## Degree of spin polarisation near the Fermi level, net spin moment per atom and density of states near the Fermi level of crystals of three elements

Calculations with LDA in SIESTA supplied the degree of spin polarisation near the Fermi level, net spin moment per atom and density of states near the Fermi level shown for the 7 crystals of three elements in this table. Before these calculations, each structure was relaxed with PBEsol. The mean atomic mass in the table is not a calculated result but follows directly from the chemical formula.

| crystal | structure | degree of spin polarisation (%) | net moment per atom (μB) | DOS within 0.2 eV of the Fermi level (states/eV per atom) | mean atomic mass (u) |
|---|---|---|---|---|---|
| Co4PdPt3 | Pmmm | 62 | 1.1 | 1.20 | 116 |
| Ni2PdPt | I-4m2 | 61 | 0.5 | 1.58 | 105 |
| Mn3Cd2Fe3 | P-6m2 | 51 | 0.9 | 1.20 | 70 |
| Mn3PdN | Pm-3m | 4 | 1.6 | 1.09 | 57 |
| Mn3Al5Ag2 | P4/mmm | 30 | 0.6 | 0.49 | 52 |
| Mg2CuO3 | P-3m1 | 100 | 0.2 | 0.65 | 27 |
| FeCO3 | R-3c | 100 | 0.8 | 1.02 | 23 |

Sorting the table by mean atomic mass shows the density of states near the Fermi level changing in the same direction in most cases, if not in all. Not every pair follows it, however. For Mn3Al5Ag2 the mean atomic mass is 52 u and for FeCO3 it is 23 u, so Mn3Al5Ag2 has the higher mean atomic mass, but its density of states near the Fermi level of 0.49 states/eV per atom is lower than the 1.02 states/eV per atom found for FeCO3.

Separating out the 3 crystals that contain palladium gives a mean density of states near the Fermi level of 1.29 states/eV per atom for that group and 0.84 states/eV per atom for the remainder. No crystal here exceeds Ni2PdPt in density of states near the Fermi level, and none falls below Mn3Al5Ag2, whose value of 0.49 states/eV per atom compares with 1.58 states/eV per atom for Ni2PdPt.